### Crystals that contain boron: Young's modulus and formation energy

Here we compare 8 crystals that contain boron. For each one the table gives the Young's modulus and formation energy. The values come from SevenNet-l3i5 calculations in SevenNet.

```
crystal    structure  Young's modulus (GPa)  formation energy (eV/atom)
B4SbP3          Amm2                 240.20                     -0.1826
TmAg2B2C      I4/mmm                  61.26                     -0.0442
NdCoNi2B4         Pm                 194.43                     -0.2598
ZnNiB         Pmn2_1                 139.13                     -0.0905
YCo3NiB       P6/mmm                 149.25                     -0.3612
Nb2BC           R-3m                 400.36                     -0.5761
Ru3OsB8         Amm2                 281.78                     -0.2800
LaZn2B        P6_222                  20.93                     -0.1372
```

Nb2BC shows the lowest formation energy, -0.5761 eV/atom. TmAg2B2C shows the highest, -0.0442 eV/atom. As a rule, a higher formation energy comes with a lower Young's modulus. The rule is a tendency, not a law. YCo3NiB has a formation energy of -0.3612 eV/atom and a Young's modulus of 149.25 GPa. B4SbP3 has a higher formation energy, -0.1826 eV/atom. Its Young's modulus, 240.20 GPa, is nonetheless higher. This pair goes against the trend.